## Lattice parameter a and density of crystals of space group Pm-3m that contain boron

For 7 crystals of space group Pm-3m that contain boron, we calculate the lattice parameter a and density with PBEsol, running the calculations in the unnamed plane-wave code, and collect the results in the table below. One column, the mean atomic mass, stands apart: the formula determines it, not the calculations.

| crystal | a (Å) | density (g/cm³) | mean atomic mass (u) |
|---|---|---|---|
| Hf4BN3 | 4.56 | 13.394 | 95.8 |
| BaB6 | 4.24 | 4.400 | 28.9 |
| TaNb3B4 | 4.57 | 8.738 | 62.9 |
| Ti4BN3 | 4.26 | 5.251 | 30.5 |
| SiB6 | 4.11 | 2.219 | 13.3 |
| Zr4BN3 | 4.62 | 7.041 | 52.2 |
| NdB6 | 4.11 | 4.994 | 29.9 |

Here the lattice parameter a follows no simple path down the group: Ti4BN3 4.26 Å, Zr4BN3 4.62 Å, Hf4BN3 4.56 Å. Crystals with a higher density mostly have a larger lattice parameter a as well. Compare Hf4BN3 with Zr4BN3. The density is higher for Hf4BN3, 13.394 g/cm³ against 7.041 g/cm³, and still the lattice parameter a of Hf4BN3 is smaller: 4.56 Å against 4.62 Å.